# Point defects in crystals that contain gallium: defect formation energy and gap between filled and empty levels

The table below lists defect formation energy and gap between filled and empty levels for 9 point defects in crystals that contain gallium, all calculated with PBEsol in Quantum ESPRESSO.

```
crystal	crystal structure	defect	defect formation energy (eV)	gap between filled and empty levels (eV)
Al2GaInN4	Cm	Al-on-Ga antisite, cell of 32 atoms	-1.78	1.7
ScAlGa2N4	P-42m	Sc-on-Al antisite, cell of 32 atoms	-0.31	2.5
Al2GaAs3	Cc	Al-on-Ga antisite, cell of 36 atoms	-0.26	1.4
AlGaSbAs	R3m	As-on-Ga antisite, cell of 28 atoms	1.46	0.1
Ga3SbAsP	Imm2	Sb vacancy, cell of 29 atoms	1.69	0.0
Al2GaIn2P5	Cm	P-on-In antisite (site 2 of 2), cell of 30 atoms	2.07	0.5
ScAl2GaN4	P3m1	N vacancy (next to 3 Ga and 1 Sc), cell of 31 atoms	3.01	0.0
AlGa2N3	Cm	Ga vacancy (site 4 of 4), cell of 23 atoms	7.52	0.0
ScGa2InO6	R3	Sc vacancy, cell of 39 atoms	13.02	0.0
```

In most cases, a crystal whose gap between filled and empty levels is larger has a lower defect formation energy. The Sc-on-Al antisite in ScAlGa2N4 runs against this tendency: its gap between filled and empty levels of 2.5 eV is larger than that of the Al-on-Ga antisite in Al2GaInN4 (1.7 eV), yet its defect formation energy, -0.31 eV, is higher than the -1.78 eV of the Al-on-Ga antisite in Al2GaInN4.